I calculated the band gaps of 8 crystals of space group R-3 with LDA in SIESTA. The results are in the table. The geometries come from a prior relaxation with PBEsol. The mean atomic masses are taken from the formulas and were not calculated.

```
crystal,band gap (eV),mean atomic mass (u)
TiNiO3,0.53,31
ScGaO3,4.20,33
CrCdF6,0.00,35
GaInO3,1.67,47
Ba2TaBiO6,2.49,76
NiMo6S8,0.00,59
TaNbAg2O6,1.31,59
Zr3Nb3Hg2,0.00,119
```

The mean band gap is 2.04 eV for the 5 crystals that contain oxygen and 0.00 eV for the remainder. Across these crystals, the band gap says little about the mean atomic mass.